## Computed densities of states near the Fermi level of crystals that contain rhenium

We calculated densities of states near the Fermi level for 11 crystals that contain rhenium with r2SCAN in GPAW 26.7.0, and the results are collected in the table below. The crystal structures had been relaxed beforehand with rev-vdW-DF2. The average atomic mass needs no calculation of this kind, since the formula fixes it.

| crystal | structure | mean atomic mass (u) | DOS within 0.2 eV of the Fermi level (states/eV per atom) |
|---|---|---|---|
| ReTeSe | P-6m2 | 130.9 | 0.91 |
| ReWTe2Se2 | P-6m2 | 130.5 | 0.47 |
| TiReTe4 | P-6m2 | 124.1 | 0.62 |
| ReWTe2S2 | P-6m2 | 114.9 | 0.28 |
| Re2Se3S | Cm | 106.9 | 0.35 |
| ReSnSe4 | P2/m | 103.5 | 0.42 |
| RePbSe2S2 | P3m1 | 102.6 | 0.76 |
| ReMoSe4 | P-6m2 | 99.7 | 0.60 |
| ReSeS | P-3m1 | 99.1 | 0.64 |
| TaReSe2S2 | P-6m2 | 98.2 | 0.56 |
| ReWS4 | P-6m2 | 83.0 | 0.61 |

The highest density of states near the Fermi level in the table belongs to ReTeSe, at 0.91 states/eV per atom, and the lowest to ReWTe2S2, at 0.28 states/eV per atom. We could not find any clear link between mean atomic mass and density of states near the Fermi level in these results.

Calculations like these do not tell us whether every one of these crystals can actually be made, and some exist only on paper.